Calculated mean nearest-neighbour distance and density for 9 crystals that contain vanadium are tabulated here. Method: PBEsol, program: VASP 6.6.1. The mean atomic mass follows directly from the formula and is not a calculated value.

```json
[
  {"crystal": "HfVAl2Sb2 (F222)", "mean nearest-neighbour distance (Å)": 2.7624, "mean atomic mass (u)": 88, "density (g/cm³)": 7.908},
  {"crystal": "Hf3VN4 (R-3m)", "mean nearest-neighbour distance (Å)": 2.1865, "mean atomic mass (u)": 80, "density (g/cm³)": 12.535},
  {"crystal": "VGaSe2 (R-3m)", "mean nearest-neighbour distance (Å)": 2.5462, "mean atomic mass (u)": 70, "density (g/cm³)": 5.814},
  {"crystal": "TaNbVC3 (P-6)", "mean nearest-neighbour distance (Å)": 2.0954, "mean atomic mass (u)": 60, "density (g/cm³)": 9.157},
  {"crystal": "Zr5VC4 (P-3m1)", "mean nearest-neighbour distance (Å)": 2.2181, "mean atomic mass (u)": 56, "density (g/cm³)": 6.325},
  {"crystal": "Ti2TaVSi4 (Pmmm)", "mean nearest-neighbour distance (Å)": 2.5374, "mean atomic mass (u)": 55, "density (g/cm³)": 6.480},
  {"crystal": "BiVO4 (Cmmm)", "mean nearest-neighbour distance (Å)": 1.9415, "mean atomic mass (u)": 54, "density (g/cm³)": 7.071},
  {"crystal": "HfV3O8 (Cm)", "mean nearest-neighbour distance (Å)": 1.8388, "mean atomic mass (u)": 38, "density (g/cm³)": 5.337},
  {"crystal": "VSiC2 (P6_3mc)", "mean nearest-neighbour distance (Å)": 1.9014, "mean atomic mass (u)": 26, "density (g/cm³)": 3.935}
]
```

Where the mean atomic mass is higher, the mean nearest-neighbour distance is larger in most cases. Not every pair follows this. For Hf3VN4 the mean atomic mass is 80 u, for Ti2TaVSi4 it is 55 u, yet the mean nearest-neighbour distance of Hf3VN4, at 2.1865 Å, is smaller than the 2.5374 Å of Ti2TaVSi4.